The table contains 12 crystals of the CsCl type. For each crystal it shows the lattice parameter a, product of resistivity and mean free path, Drude plasma energy and density, calculated with LDA in VASP.

<table>
<tr><th>crystal</th><th>a (Å)</th><th>resistivity × mean free path (×10⁻¹⁶ Ω m²)</th><th>Drude plasma energy (eV)</th><th>density (g/cm³)</th></tr>
<tr><td>GaCo</td><td>2.81</td><td>13.1</td><td>4.42</td><td>9.60</td></tr>
<tr><td>VCr</td><td>2.85</td><td>5.4</td><td>7.79</td><td>7.38</td></tr>
<tr><td>LiPd</td><td>2.90</td><td>8.4</td><td>7.40</td><td>7.69</td></tr>
<tr><td>GaRu</td><td>2.97</td><td>5.6</td><td>7.69</td><td>10.82</td></tr>
<tr><td>ReW</td><td>3.11</td><td>4.7</td><td>8.85</td><td>20.44</td></tr>
<tr><td>AuIr</td><td>3.13</td><td>4.8</td><td>7.54</td><td>21.08</td></tr>
<tr><td>ScRu</td><td>3.14</td><td>6.1</td><td>7.72</td><td>7.84</td></tr>
<tr><td>InRh</td><td>3.17</td><td>11.6</td><td>5.09</td><td>11.39</td></tr>
<tr><td>NbMo</td><td>3.18</td><td>6.0</td><td>8.76</td><td>9.78</td></tr>
<tr><td>TaW</td><td>3.19</td><td>6.5</td><td>8.42</td><td>18.61</td></tr>
<tr><td>NbW</td><td>3.19</td><td>6.5</td><td>8.54</td><td>14.11</td></tr>
<tr><td>YMg</td><td>3.71</td><td>12.0</td><td>3.64</td><td>3.69</td></tr>
</table>

Knowing the product of resistivity and mean free path of a crystal in this table does not tell us much about its lattice parameter a. The lattice parameter a is largest for YMg, at 3.71 Å, and smallest for GaCo, at 2.81 Å.